Band gap and net spin moment per atom of crystals of space group R3

For 6 crystals of space group R3, band gap and net spin moment per atom were calculated with SCAN using VASP 6.6.1 and are tabulated below. Before these calculations, each structure was relaxed with PBE. The mean atomic mass column comes from the formula alone.

```
crystal     mean atomic mass (u)  band gap (eV)  net moment per atom (μB)
LaRuBi2O6                  75.39           0.00                       0.1
TiFe2BiO6                  46.45           0.00                       0.0
CoIrW3Mo3                 136.32           0.00                       0.3
ScRuBi2O6                  66.00           0.00                       0.1
La2RuBiO6                  68.39           0.00                       0.1
Ti2Ni2N3F3                 31.21           1.36                       0.4
```

Net spin moment per atom and band gap tend to rise together. Of all entries, Ti2Ni2N3F3 has the largest net spin moment per atom and TiFe2BiO6 the smallest net spin moment per atom, at 0.4 μB and 0.0 μB. The 3 crystals that contain ruthenium have a mean net spin moment per atom of 0.1 μB, the others one of 0.2 μB. The calculations leave open whether every crystal here can be made. Some exist only on paper.